This page collects calculated band gaps for 12 crystals that contain bismuth. The calculations used r2SCAN+rVV10 in VASP 6.6.1. Before these calculations, all structures had been relaxed with PBE+D3(BJ). Note on the mass column: these values come from the formulas, not from the calculations.

| crystal | structure | mean atomic mass (u) | band gap (eV) |
|---|---|---|---|
| Bi7AsTe4 | P3m1 | 170.7 | 0.00 |
| Bi2TeSe | P3m1 | 156.1 | 0.24 |
| SnPbBiP | R3m | 141.5 | 0.20 |
| ScBiTe3 | R3m | 127.3 | 0.63 |
| Bi2Sb2Te3S3 | C2/m | 114.0 | 0.31 |
| TaBiAs2Cl2 | P-6m2 | 101.8 | 0.00 |
| Sc3BiTe4Se2 | R3m | 101.2 | 0.26 |
| VBiSe4 | P-6m2 | 96.0 | 0.00 |
| BiSbAs2Cl2 | P-6m2 | 91.9 | 0.00 |
| NbBiC2 | R3m | 81.5 | 0.40 |
| VBiAs2Cl2 | P-6m2 | 80.1 | 0.00 |
| Nb2PbBi2O9 | I4/mmm | 68.2 | 1.65 |

We see no clear pattern between band gap and mean atomic mass in this set. Among the entries, 4 contain arsenic. Their band gap averages 0.00 eV, while the other crystals average 0.46 eV.